The table lists distance to the site's neighbours and change in volume per atom for 14 point defects in crystals that contain carbon, calculated with LDA in CP2K.

```
crystal    crystal structure                                          defect  mean distance to neighbours (Å)  change in volume (%)
SiC                   P6_3mc                      Ga-doped, cell of 32 atoms                            1.979                 1.195
V2AlC               P6_3/mmc                                          25% Zn                            2.771                -0.076
SnC                   P6_3mc                                           25% N                            2.154                 1.381
SiCO4                 C222_1                      Al-doped, cell of 24 atoms                            1.719                10.911
CrMo3CN3                P3m1                       O-doped, cell of 32 atoms                            2.197                 0.013
Si2Ge2SnC               P3m1                      Sb-doped, cell of 24 atoms                            2.575                 2.006
Si4SnC5                  R3m                       P-doped, cell of 40 atoms                            2.171                 2.870
Si4C                   I-4m2                                         2.5% Sb                            2.451                 1.169
Si7GeC8                  R3m                                         12.5% N                            1.905                -0.789
Si3GeSnC3               P3m1                      Ga-doped, cell of 32 atoms                            2.282                -0.463
Si4GeC3                P-43m                                        6.25% Ga                            2.125                 0.687
Si5C                   P-6m2                                           10% B                            1.652                -8.063
BAsC2                   Pmm2  12.5% O, +1% biaxial strain in the (100) plane                            2.058                 5.662
C                       R-3m                                         6.25% S                            1.701                 7.022
```

Sorting by distance to the site's neighbours gives no clear pattern in change in volume per atom. The distance to the site's neighbours of V2AlC with 25% Zn, 2.771 Å, is the largest in the table. That of Si5C with 10% B, 1.652 Å, is the smallest.